The density of states near the Fermi level and lattice parameter a tabulated here were calculated for 11 crystals of space group P-6m2. The calculations used PBE+D3 and were run in CP2K 2026.2.

```
crystal	DOS within 0.2 eV of the Fermi level (states/eV per atom)	a (Å)
CdHgBiF	0.237	4.840
CdHgSbF	0.196	4.711
CdHgAsF	0.158	4.462
Cd3AsP	0.109	4.332
CdHgPF	0.144	4.317
Hg3AsP	0.303	4.290
La2CuAgSi2	0.631	4.278
GaAuTeSe	0.435	4.129
Cu3BiP	0.599	4.096
Cu3SbP	0.689	3.984
Cu3AsP	0.771	3.821
```

At 0.771 states/eV per atom, the density of states near the Fermi level of Cu3AsP exceeds that of every other entry, and at 0.109 states/eV per atom, the density of states near the Fermi level of Cd3AsP is below all the rest. As a rule, though not without exceptions, the crystals with a larger lattice parameter a are those with a lower density of states near the Fermi level. CdHgBiF and Cd3AsP illustrate an exception: the lattice parameter a of CdHgBiF (4.840 Å) is larger than that of Cd3AsP (4.332 Å), but the density of states near the Fermi level of CdHgBiF (0.237 states/eV per atom) is higher than that of Cd3AsP (0.109 states/eV per atom).